### Electron–phonon coupling constant, electron mean free path at 300 K and Fermi velocity of crystals of two elements

The table below gives the electron–phonon coupling constant, electron mean free path at 300 K and Fermi velocity for 14 crystals of two elements, all of them calculated with r2SCAN in the unnamed plane-wave code.

```
crystal	structure	electron–phonon coupling λ	electron mean free path at 300 K (nm)	mean Fermi velocity (×10⁵ m/s)
Ag3Pt	I4/mmm	0.104	47.14	10.09
CuAu3	Cmmm	0.258	23.22	11.43
LaS	NiAs type	0.447	5.82	3.87
PtRu	WC type	0.776	2.72	3.73
NbMo3	Fm-3m	0.356	13.68	7.09
MoP	WC type	0.278	10.65	6.39
CuAu2	I4/mmm	0.219	26.21	11.05
PdPt3	I4/mmm	0.564	4.76	3.23
HfAl3	Cu3Au type	0.378	11.36	8.50
TaRe2	CdI2 type	0.815	4.72	6.38
PtRu2	CdI2 type	0.563	5.50	5.43
GaTe	rock salt	0.766	6.40	11.58
Cu3Ag	Cmmm	0.163	32.71	10.38
PtIr	WC type	0.851	2.41	3.42
```

The Fermi velocity and the electron mean free path at 300 K broadly go together in this table. A higher Fermi velocity usually comes with a longer electron mean free path at 300 K. This does not hold for GaTe and Ag3Pt. Although GaTe has the higher Fermi velocity (11.58 ×10⁵ m/s against 10.09 ×10⁵ m/s), its electron mean free path at 300 K (6.40 nm) is shorter than that of Ag3Pt (47.14 nm). Of the crystals in the table, GaTe has the highest Fermi velocity, 11.58 ×10⁵ m/s, and PdPt3 has the lowest, 3.23 ×10⁵ m/s.